This table gives calculated maximum atomic spin moments for 9 crystals that contain selenium. The method is HSE06, and the program is VASP. All calculations start from structures that had been relaxed with PBE+D3(BJ). Mean atomic masses are given by the formula of each crystal and are not results of the calculations.

| crystal | structure | max. spin moment of an atom (μB) | mean atomic mass (u) |
|---|---|---|---|
| TiVSeS3 | P3m1 | 1.172 | 45.66 |
| Ti2VSe2S4 | P3m1 | 1.231 | 48.10 |
| V2Se3S | P3m1 | 1.238 | 61.81 |
| VAlSe4 | P2/m | 1.272 | 65.63 |
| VSn2Se3S3 | P3m1 | 1.431 | 69.05 |
| VAgP2Se6 | C2 | 1.934 | 69.46 |
| HfVSe3S | P3m1 | 1.414 | 83.07 |
| YMoSe3 | P3m1 | 1.827 | 84.35 |
| PrBiSe2Cl2 | P4mm | 1.908 | 96.46 |

Crystals with a larger maximum atomic spin moment mostly have a higher mean atomic mass as well. The tendency does not hold for VAgP2Se6 and YMoSe3. The maximum atomic spin moment of VAgP2Se6 is larger (1.934 μB against 1.827 μB), but its mean atomic mass is lower (69.46 u against 84.35 u).